The table lists the band gaps of 10 crystals that contain scandium, calculated with LDA in GPAW. The geometries were taken from an earlier relaxation with PBE. The column for mean atomic mass followed from the composition alone and did not depend on the calculations.

```
crystal	structure	mean atomic mass (u)	band gap (eV)
ScPt3	Cu3Au type	157.5	0.000
ScTaGe4	F222	86.1	0.000
ScTi6Sn6	P6/mmm	80.3	0.000
Sc2GeSe2S2	Imm2	54.9	0.533
ScVSiGe	P2_1	49.2	0.000
ScInN2	P4/mmm	46.9	0.331
ScGa2InN4	P3m1	44.4	1.065
ScCo3B2	P6/mmm	40.6	0.000
YScO3	P6_3/mmc	36.4	3.086
Sc2GaBN4	Aem2	28.3	1.413
```

Crystals with a larger band gap mostly showed a lower mean atomic mass. The comparison of Sc2GeSe2S2 with ScCo3B2 ran counter to this: a band gap of 0.533 eV against 0.000 eV came with a mean atomic mass of 54.9 u against 40.6 u, so the mean atomic mass of Sc2GeSe2S2 was higher.